# Calculated density of states near the Fermi level and Fermi velocity for crystals of two elements

The table lists the density of states near the Fermi level and Fermi velocity of 15 crystals of two elements, calculated with r2SCAN in VASP. Before these calculations, the crystal structures were relaxed with PBEsol. The mean atomic mass is not a calculated result but follows from the formula.

```
crystal     structure  DOS within 0.2 eV of the Fermi level (states/eV per atom)  mean Fermi velocity (×10⁵ m/s)  mean atomic mass (u)
AlSb             R-3m                                                       0.50                          14.100                    74
Zn2Pb    antifluorite                                                       0.26                          11.345                   113
AgPb3          I4/mmm                                                       0.40                          10.600                   182
AgPt             R-3m                                                       0.37                           9.039                   151
NbAs2          I4/mmm                                                       0.44                           8.516                    81
W3Mo             Immm                                                       0.44                           7.983                   162
NiGe        NiAs type                                                       0.45                           7.179                    66
ZnTe        rock salt                                                       0.42                           6.417                    96
InNi             R-3m                                                       0.47                           6.327                    87
CoW2             Fmmm                                                       0.51                           5.045                   142
Co2Ni       CdI2 type                                                       0.82                           3.734                    59
Hf3Nb            Pmm2                                                       0.87                           3.571                   157
Mn3Ga          I4/mmm                                                       0.54                           3.542                    59
GaNi3      Cu3Au type                                                       0.60                           3.101                    61
CsO2           I4/mmm                                                       2.13                           0.945                    55
```

Crystals with a higher Fermi velocity tend to have a lower density of states near the Fermi level. Despite a Fermi velocity of 14.100 ×10⁵ m/s, higher than the 6.417 ×10⁵ m/s of ZnTe, AlSb has a density of states near the Fermi level of 0.50 states/eV per atom, which is higher than the 0.42 states/eV per atom of ZnTe. The highest density of states near the Fermi level in the table belongs to CsO2 (2.13 states/eV per atom), the lowest to Zn2Pb (0.26 states/eV per atom).